The table reports band gap and mean nearest-neighbour distance for 11 crystals of space group Cm that contain selenium. These values were not measured but calculated, with r2SCAN+rVV10 in VASP. The mean atomic mass is not a result of the calculations but follows directly from the chemical formula.

| crystal | band gap (eV) | mean nearest-neighbour distance (Å) | mean atomic mass (u) |
|---|---|---|---|
| Sn3Bi6Te11Se | 0.7 | 3.0625 | 147.3 |
| W3Te5Se | 1.0 | 2.6430 | 140.9 |
| Bi4AsTe2Se2Br | 0.4 | 2.8788 | 140.4 |
| CdPbSe2 | 0.3 | 2.7230 | 119.4 |
| Bi3SbSe4S2 | 0.5 | 2.8043 | 112.9 |
| W2Se3S | 1.1 | 2.4660 | 106.1 |
| Sb4Te2Se3S | 0.6 | 2.8470 | 101.1 |
| Mo4Te5SeS2 | 0.5 | 2.5515 | 97.1 |
| TaNbPdSe6 | 0.0 | 2.5296 | 94.9 |
| ZnCd3Se2S2 | 1.4 | 2.4631 | 78.1 |
| Mo2Sn2Se3S5 | 0.0 | 2.4572 | 68.9 |

The largest mean nearest-neighbour distance in the table is found for Sn3Bi6Te11Se (3.0625 Å), and the smallest mean nearest-neighbour distance for Mo2Sn2Se3S5 (2.4572 Å). Crystals with a higher mean atomic mass tend to have a larger mean nearest-neighbour distance as well. Counter to the trend, W3Te5Se shows a mean nearest-neighbour distance of 2.6430 Å, which is smaller than the 2.8470 Å found for Sb4Te2Se3S, even though W3Te5Se has the higher mean atomic mass (140.9 u against 101.1 u). The tendency is also broken by W2Se3S and Mo4Te5SeS2. The mean atomic mass of W2Se3S (106.1 u) is higher than that of Mo4Te5SeS2 (97.1 u), but the mean nearest-neighbour distance of W2Se3S (2.4660 Å) is smaller than the 2.5515 Å reported for Mo4Te5SeS2.